Table of density, elastic constant C13 and mean nearest-neighbour distance: crystals of space group I-4m2

The table below lists the density, elastic constant C13 and mean nearest-neighbour distance of 12 crystals of space group I-4m2, calculated at the MACE-MPA-0 level with MACE. Whether each of these crystals can actually be prepared is not shown by such calculations, and some of them are purely hypothetical.

| crystal | density (g/cm³) | C13 (GPa) | mean nearest-neighbour distance (Å) |
|---|---|---|---|
| Si9C | 2.4 | 78.1 | 2.25 |
| Si9Ge | 2.6 | 63.9 | 2.37 |
| AlGa2P3 | 3.4 | 66.7 | 2.38 |
| TiVO4 | 3.9 | 133.6 | 1.95 |
| ZrSiO4 | 4.3 | 153.2 | 1.85 |
| AlGa2As3 | 4.6 | 57.0 | 2.48 |
| GaIn2AsP2 | 4.7 | 52.3 | 2.52 |
| YNbSiGeO8 | 4.8 | 137.2 | 1.79 |
| Mg2HgTe2Se | 4.9 | 30.1 | 2.74 |
| AlGa2N3 | 5.1 | 125.8 | 1.93 |
| ScTaO4 | 5.9 | 116.4 | 2.01 |
| ThGaSi | 8.6 | 69.3 | 2.67 |

The data suggest that the elastic constant C13 is generally lower for crystals with a larger mean nearest-neighbour distance. Compare ThGaSi with Si9Ge: mean nearest-neighbour distance 2.67 Å against 2.37 Å, elastic constant C13 69.3 GPa against 63.9 GPa. Here the larger mean nearest-neighbour distance comes with a higher elastic constant C13, contrary to the tendency. For the 4 entries that contain oxygen, the mean elastic constant C13 is 135.1 GPa. The remaining entries have a mean of 67.9 GPa.